The longitudinal speed of sound, transverse speed of sound and shear modulus of crystals that contain manganese

Here we collect calculated values of the longitudinal speed of sound, transverse speed of sound and shear modulus for 11 crystals that contain manganese. Every value comes from PET-OMat-S calculations run in UPET 0.3.1.

```
crystal        structure  longitudinal speed of sound (km/s)  transverse speed of sound (km/s)  shear modulus (GPa)
Mn8Co4Si3Ge        P-43m                                 6.7                             3.763                  108
VMn3Fe4Co4Si4      P-43m                                 6.8                             3.696                  101
MnFeNi6           P4/mmm                                 5.9                             3.284                   93
MnFeNi5Pt           Imma                                 5.4                             2.969                   92
MnAl4FeMo6          I4mm                                 6.1                             3.208                   77
MnWSi2              Amm2                                 5.7                             2.842                   75
CaMnO3               R-3                                 7.3                             3.922                   61
YMnC              P4/nmm                                 5.5                             3.079                   54
Mn2CdNi           P4/mmm                                 4.4                             2.345                   43
Sr2MnO3             C2/c                                 4.9                             2.629                   32
V2Mn2O7             C2/m                                 6.1                             2.833                   29
```

There is a tendency, rather than a strict rule, for a higher transverse speed of sound to accompany a higher shear modulus. One case running against this is CaMnO3, whose transverse speed of sound (3.922 km/s) exceeds that of MnFeNi6 (3.284 km/s) while its shear modulus (61 GPa) is lower than that of MnFeNi6 (93 GPa).

The tendency fails too for YMnC relative to MnWSi2. The transverse speed of sound of YMnC is higher (3.079 km/s and 2.842 km/s respectively), but its shear modulus is lower (54 GPa and 75 GPa respectively). Compare MnWSi2 and V2Mn2O7: their transverse speeds of sound are almost equal, at 2.842 km/s and 2.833 km/s, whereas their shear moduli differ markedly, at 75 GPa and 29 GPa.